The following table gives calculated band gaps for 13 crystals that contain aluminium. The calculations used revPBE+D3 as implemented in GPAW. The calculations start from structures that had already been relaxed with PBEsol. The mean atomic mass is given by the composition alone and requires no calculation of the crystal.

| crystal | mean atomic mass (u) | band gap (eV) |
|---|---|---|
| LaAlO3 (cubic perovskite) | 42.8 | 3.6 |
| Al5InSb6 (P3m1) | 81.7 | 1.0 |
| Al5InP6 (P3m1) | 36.3 | 1.2 |
| AlGaAsN (P3m1) | 46.4 | 0.0 |
| Al2GaSb3 (Imm2) | 81.5 | 0.9 |
| Al4Sb3P (Pmm2) | 63.0 | 0.7 |
| AlGa5As6 (Pmm2) | 68.8 | 0.8 |
| AlGa2As2P (I-4m2) | 57.9 | 1.5 |
| AlInSbAs (R3m) | 84.6 | 0.0 |
| AlInO3 (cubic perovskite) | 38.0 | 0.0 |
| AlGaO3 (cubic perovskite) | 28.9 | 0.0 |
| Al6As5P (P3m1) | 47.3 | 1.4 |
| Al5InAs6 (P3m1) | 58.3 | 1.1 |

Across the table, the band gap and the mean atomic mass vary without a recognizable connection.